**Calculated band gap and effective hole mass for crystals of three elements**

We calculate the band gap and effective hole mass of 7 crystals of three elements with MS2, using GPAW, and collect the results below. The crystal structures come from an earlier relaxation with PBE+D3(BJ). The formula alone sets the mean atomic mass, so this column is not a calculated result.

```
crystal         band gap (eV)  hole mass (mₑ)  mean atomic mass (u)
WMoO4 (P-6m2)            0.34             0.5                 57.30
SnSeS (P3m1)             1.07             0.7                 76.58
Ga4Te3S (P3m1)           0.61             0.3                 86.72
TiPbBr6 (R3)             1.69             1.4                 91.81
MoTeSe (P-6m2)           0.52             0.8                100.84
BiSbBr6 (C2)             2.46             1.9                101.27
TiPbI6 (R3)              1.08             0.8                127.06
```

BiSbBr6 tops the table in effective hole mass with 1.9 mₑ. Ga4Te3S sits at the bottom with 0.3 mₑ. In general, where the band gap is larger, the effective hole mass is larger too. SnSeS and MoTeSe go the other way. SnSeS has the larger band gap, 1.07 eV against 0.52 eV, and still its effective hole mass is smaller, 0.7 mₑ against 0.8 mₑ.